# Computed effective electron mass, mean nearest-neighbour distance and maximum zone-centre phonon frequency without LO shift of selected crystals that contain oxygen

This entry collects calculated values of the effective electron mass, mean nearest-neighbour distance and maximum zone-centre phonon frequency without LO shift for 9 crystals that contain oxygen. All calculations were carried out in the unnamed plane-wave code at the r2SCAN level.

```
crystal,structure,electron mass (mₑ),mean nearest-neighbour distance (Å),"max. phonon at Γ, no LO shift (cm⁻¹)"
Sr6HfO8,Fm-3m,0.50,2.34,582
Ba4Zr3SnO12,P4/mmm,0.59,2.26,721
Ba2TaBiO6,Fm-3m,0.77,2.23,809
Mg2CdHg3O6,C2/m,0.44,2.03,670
LaYAl2O6,R32,1.19,1.99,767
GaInO3,Cm,0.21,1.94,757
ScInCu2O4,P-3m1,0.52,1.90,737
KAgSiO3,C2/c,0.43,1.89,983
Ag2SO4,Fddd,0.47,1.74,1082
```

The maximum zone-centre phonon frequency without LO shift and the mean nearest-neighbour distance tend to move in opposite directions: where the maximum zone-centre phonon frequency without LO shift is higher, the mean nearest-neighbour distance is mostly smaller. An exception is Ba2TaBiO6 compared with ScInCu2O4: its maximum zone-centre phonon frequency without LO shift is higher, 809 cm⁻¹ against 737 cm⁻¹, yet its mean nearest-neighbour distance, 2.23 Å, is larger than the 1.90 Å of ScInCu2O4. The mean nearest-neighbour distance ranges from 1.74 Å for Ag2SO4 to 2.34 Å for Sr6HfO8.